**Crystals that contain silicon: shear modulus, longitudinal speed of sound, minimum direct gap and Debye temperature**

Each row is one of 11 crystals that contain silicon. The columns give shear modulus, longitudinal speed of sound, minimum direct gap and Debye temperature. Every value was calculated with PBEsol, using the unnamed code.

| crystal | structure | shear modulus (GPa) | longitudinal speed of sound (km/s) | minimum direct gap (eV) | elastic Debye temperature (K) |
|---|---|---|---|---|---|
| TiSiO4 | Cmmm | 149.79 | 10.3 | 1.08 | 939.76 |
| Si2GeN4 | Pm | 102.89 | 9.5 | 3.67 | 760.37 |
| SnSiO4 | I4_1md | 87.35 | 7.5 | 2.40 | 598.88 |
| Ca2SiGeN4 | I-4 | 65.47 | 7.4 | 3.66 | 582.98 |
| Sc2SiGeO7 | Cm | 58.56 | 7.7 | 4.65 | 570.73 |
| Si3As3N | P6_3/m | 32.24 | 5.5 | 1.21 | 355.97 |
| Si2SnO6 | C2 | 22.23 | 4.1 | 3.53 | 340.63 |
| SiSn | C2/m | 37.93 | 5.0 | 0.33 | 318.58 |
| ZnCu2SiSe4 | I-4 | 30.94 | 4.6 | 0.65 | 291.15 |
| CdCu2SiSe2S2 | Fmm2 | 27.69 | 4.8 | 0.73 | 287.94 |
| Li2MgSiSe3S | Cm | 15.51 | 4.4 | 2.51 | 264.02 |

The trend is positive. A higher longitudinal speed of sound usually comes with a higher shear modulus. Compare Sc2SiGeO7 with SnSiO4. The longitudinal speed of sound of Sc2SiGeO7 is higher, at 7.7 km/s against 7.5 km/s. The shear modulus of Sc2SiGeO7 is lower, at 58.56 GPa against 87.35 GPa. This breaks the trend. The highest shear modulus belongs to TiSiO4, at 149.79 GPa. The lowest belongs to Li2MgSiSe3S, at 15.51 GPa.